# Density, formation energy and mean nearest-neighbour distance of crystals that contain lanthanum

This table lists the density, formation energy and mean nearest-neighbour distance of 12 crystals that contain lanthanum, calculated with PBEsol in VASP 6.6.1.

| crystal | density (g/cm³) | formation energy (eV/atom) | mean nearest-neighbour distance (Å) |
|---|---|---|---|
| La2Ru6Si3Ge (P-6m2) | 8.714 | -0.5938 | 2.55 |
| LaLu4Y3O12 (Pm) | 7.944 | -3.5833 | 2.19 |
| La5Sb3 (P6_3/mcm) | 6.967 | -1.0240 | 3.22 |
| LaLuSe3 (Pnma) | 6.919 | -1.9149 | 2.78 |
| LaAl2SbO6 (R32) | 6.418 | -2.7680 | 1.99 |
| LaCrSe3 (R-3c) | 6.384 | -1.1667 | 2.58 |
| La2YAlO6 (R-3) | 6.322 | -3.4493 | 2.05 |
| La2TeSO2 (Aem2) | 6.263 | -2.5910 | 2.42 |
| LaY2NbO7 (Cmcm) | 5.894 | -3.4717 | 2.09 |
| La4P2O3 (P-6m2) | 5.775 | -2.4015 | 2.54 |
| LaSc2FeO6 (I-42m) | 5.273 | -2.7449 | 2.09 |
| CsLaSi4 (Pmmm) | 3.928 | -0.2622 | 2.70 |

- Values of the formation energy lie between -3.5833 eV/atom, for LaLu4Y3O12, and -0.2622 eV/atom, for CsLaSi4.
- A larger mean nearest-neighbour distance goes, for most of the crystals, with a higher formation energy.
- One case that departs from this is LaLu4Y3O12, whose mean nearest-neighbour distance of 2.19 Å exceeds the 1.99 Å of LaAl2SbO6, while its formation energy of -3.5833 eV/atom is lower than the -2.7680 eV/atom of LaAl2SbO6.
- A second departure from the tendency appears in the comparison of LaLuSe3 with La2Ru6Si3Ge. Here LaLuSe3 has the larger mean nearest-neighbour distance (2.78 Å versus 2.55 Å), whereas its formation energy, -1.9149 eV/atom, is lower than the -0.5938 eV/atom computed for La2Ru6Si3Ge.
- A similar mean nearest-neighbour distance does not imply a similar formation energy: La2Ru6Si3Ge (2.55 Å, -0.5938 eV/atom) and La4P2O3 (2.54 Å, -2.4015 eV/atom) are an example.